### A computational survey of shear modulus, elastic constant C33, lattice parameter c and volume per atom in crystals of space group R3 that contain sulfur

Using Stillinger-Weber within LAMMPS, we calculated the shear modulus, elastic constant C33, lattice parameter c and volume per atom of 7 crystals of space group R3 that contain sulfur. The results are collected in the table.

| crystal | shear modulus (GPa) | C33 (GPa) | c (Å) | volume per atom (Å³) |
|---|---|---|---|---|
| Hg6Se5S | 19.6 | 85.70 | 20.939 | 27.608 |
| Cd6Se5S | 32.8 | 104.51 | 20.832 | 27.190 |
| Cd6TeSeS4 | 34.6 | 108.65 | 20.716 | 26.695 |
| Hg3SeS2 | 22.2 | 98.13 | 20.555 | 26.080 |
| ZnCd5Se4S2 | 34.0 | 113.47 | 20.484 | 25.826 |
| Zn5CdSe4S2 | 34.3 | 126.59 | 19.611 | 22.563 |
| Zn3TeS2 | 35.4 | 131.07 | 19.606 | 22.921 |

Of all entries, Zn3TeS2 shows the highest shear modulus, 35.4 GPa, whereas the shear modulus of Hg6Se5S, 19.6 GPa, is the lowest. Crystals with a higher elastic constant C33 tend to have a higher shear modulus. This tendency is not without exceptions. Although ZnCd5Se4S2 has the higher elastic constant C33 (113.47 GPa against 108.65 GPa for Cd6TeSeS4), its shear modulus of 34.0 GPa is lower than that of Cd6TeSeS4, 34.6 GPa.